**Crystals that contain antimony: minimum direct gap, mean nearest-neighbour distance, formation energy and maximum zone-centre phonon frequency without LO shift**

This table gives 6 crystals that contain antimony with their minimum direct gap, mean nearest-neighbour distance, formation energy and maximum zone-centre phonon frequency without LO shift, calculated in VASP with PBE+D3(BJ).

```json
[
  {"crystal": "SbAsI3Cl3 (P3)", "minimum direct gap (eV)": 2.46, "mean nearest-neighbour distance (Å)": 2.59, "formation energy (eV/atom)": -0.704, "max. phonon at Γ, no LO shift (cm⁻¹)": 272.3},
  {"crystal": "Sb2I3Cl3 (P31m)", "minimum direct gap (eV)": 2.21, "mean nearest-neighbour distance (Å)": 2.82, "formation energy (eV/atom)": -0.791, "max. phonon at Γ, no LO shift (cm⁻¹)": 210.6},
  {"crystal": "Al3SbAs2 (I-4m2)", "minimum direct gap (eV)": 1.19, "mean nearest-neighbour distance (Å)": 2.50, "formation energy (eV/atom)": -0.275, "max. phonon at Γ, no LO shift (cm⁻¹)": 370.3},
  {"crystal": "Sb2Te2S (R3m)", "minimum direct gap (eV)": 0.44, "mean nearest-neighbour distance (Å)": 2.90, "formation energy (eV/atom)": -0.171, "max. phonon at Γ, no LO shift (cm⁻¹)": 210.1},
  {"crystal": "SbAsTeSe2 (R3m)", "minimum direct gap (eV)": 0.28, "mean nearest-neighbour distance (Å)": 2.78, "formation energy (eV/atom)": -0.118, "max. phonon at Γ, no LO shift (cm⁻¹)": 208.5},
  {"crystal": "VSbBr8 (P2)", "minimum direct gap (eV)": 0.25, "mean nearest-neighbour distance (Å)": 2.48, "formation energy (eV/atom)": -0.854, "max. phonon at Γ, no LO shift (cm⁻¹)": 293.8}
]
```

On the whole, mean nearest-neighbour distance runs against maximum zone-centre phonon frequency without LO shift: the higher the maximum zone-centre phonon frequency without LO shift, the smaller the mean nearest-neighbour distance, with exceptions. One exception: the maximum zone-centre phonon frequency without LO shift of Sb2I3Cl3 is higher than that of SbAsTeSe2, 210.6 cm⁻¹ against 208.5 cm⁻¹, yet its mean nearest-neighbour distance, 2.82 Å, is larger than 2.78 Å. The largest mean nearest-neighbour distance belongs to Sb2Te2S (2.90 Å), the smallest mean nearest-neighbour distance to VSbBr8 (2.48 Å).